# Effective electron mass and band gap across crystals that contain lead, as calculated

Using GLLB-SC as implemented in GPAW, we computed the effective electron mass and band gap of 12 crystals that contain lead, and the table shows them side by side. The structures themselves come from an earlier relaxation with r2SCAN. The mean atomic mass is not a calculated result. It follows directly from the chemical formula.

```
crystal,electron mass (mₑ),band gap (eV),mean atomic mass (u)
BaZr2PbO6 (P4/mmm),0.794,6.027,62.30
SnPbCl2F2 (P4mm),0.498,4.450,72.47
SiSnPb2As4 (I-4),0.471,0.540,107.61
SrTl2PbI6 (C2/m),0.411,4.129,146.50
TlPbI3 (Cmcm),0.399,3.662,158.46
HfPbO3 (Amm2),0.380,4.794,86.74
ZnPbS2 (R3m),0.348,1.963,84.17
CdPbSeS (P6_3mc),0.346,2.197,107.66
Cd5PbS6 (Cm),0.325,2.081,80.13
Hg2PbTe2Se (Imm2),0.234,0.905,157.09
Sn2PbTe2Se (P3m1),0.169,0.501,129.80
Ge2PbTe3 (Immm),0.131,0.947,122.54
```

A larger effective electron mass generally goes with a larger band gap here, although individual crystals may not follow it. One pair that goes against it is SiSnPb2As4 and CdPbSeS. Although SiSnPb2As4 has the larger effective electron mass, 0.471 mₑ compared with 0.346 mₑ, its band gap of 0.540 eV is smaller than the 2.197 eV of CdPbSeS. A mean effective electron mass of 0.178 mₑ for the 3 crystals that contain tellurium stands against 0.441 mₑ for all the others.